Elastic constant C11, Poisson's ratio and lattice parameter a in crystals of space group P3m1 that contain carbon from calculations

I calculated the elastic constant C11, Poisson's ratio and lattice parameter a of 8 crystals of space group P3m1 that contain carbon with r2SCAN. The program used was the unnamed code. The results are collected in the table.

```
crystal     C11 (GPa)  Poisson's ratio  a (Å)
HfTa2SiC4         316            0.332   3.36
Ti3Al2WC2         341            0.191   3.03
TiAl2Mo3C2        343            0.226   3.02
TiSiC2            354            0.304   3.19
TiWSiC3           354            0.382   3.18
MoSiC2            356            0.325   3.12
Hf2VCN2           476            0.221   3.17
Ta2VWC2           495            0.280   3.05
```

The lattice parameter a and the Poisson's ratio seem to rise together. There may be exceptions to this. One exception can be seen when Hf2VCN2 is compared with Ta2VWC2. Hf2VCN2 has the larger lattice parameter a, 3.17 Å against 3.05 Å. But its Poisson's ratio is lower, 0.221 against 0.280. The table spans values of the Poisson's ratio from 0.191 to 0.382. The top value is found for TiWSiC3. The bottom value is found for Ti3Al2WC2.